The band gap, electron affinity and ionisation energy given below for 12 films with (100) faces come from calculations with HSE06@PBE in GPAW 26.7.0. The geometries used here come from earlier relaxations with PBE.

| crystal | crystal structure | film | band gap (eV) | electron affinity (eV) | ionisation energy (eV) |
|---|---|---|---|---|---|
| SrCdGeTe4(100) | – | 13 Å, Te at the surface | 1.1 | 4.657 | 5.77 |
| AlGaTeO6(100) | P-42_1m | 9.1 Å | 2.7 | 6.386 | 9.12 |
| Al3AsP2(100) | Pmn2_1 | 7.9 Å | 2.1 | 4.005 | 6.10 |
| LaClO(100) | P4/nmm | 4.1 Å | 6.9 | 1.128 | 8.05 |
| Ga4AsP2N(100) | – | 8 Å, N at the surface | 2.1 | 3.778 | 5.84 |
| SrI2(100) | Pnma | 6.3 Å | 4.9 | 2.132 | 7.04 |
| SiO2(100) | P4_12_12 | 7.6 Å | 7.5 | 1.892 | 9.40 |
| Mg2ClF3(100) | – | 9 Å, Cl at the surface | 4.7 | 3.540 | 8.22 |
| Al2GaAs3(100) | – | 10 Å, As at the surface | 1.5 | 4.098 | 5.60 |
| Al5P4N(100) | Imm2 | 3.7 Å | 2.9 | 3.516 | 6.43 |
| Al3B2P5(100) | Imm2 | 5.4 Å | 0.7 | 5.061 | 5.78 |
| MgTa2O6(100) | P4_2/mnm | 9.5 Å | 5.1 | 4.203 | 9.29 |

- Of all the crystals listed, SiO2(100) has the largest band gap (7.5 eV) and Al3B2P5(100) the smallest (0.7 eV).
- On the whole, crystals with a higher ionisation energy also tend to have a larger band gap, although the trend is not without exceptions.
- AlGaTeO6(100) and SrI2(100) go against this tendency: with an ionisation energy of 9.12 eV, AlGaTeO6(100) exceeds SrI2(100) (7.04 eV) in this respect, yet its band gap, 2.7 eV, is smaller than that of SrI2(100), 4.9 eV.
- The comparison of Al3B2P5(100) and Al2GaAs3(100) does not fit the tendency either, since Al3B2P5(100) has the higher ionisation energy, 5.78 eV against 5.60 eV, while its band gap is smaller, 0.7 eV against 1.5 eV for Al2GaAs3(100).
- Averaged over the 4 crystals that contain oxygen, the band gap is 5.5 eV, whereas the remaining crystals average 2.5 eV.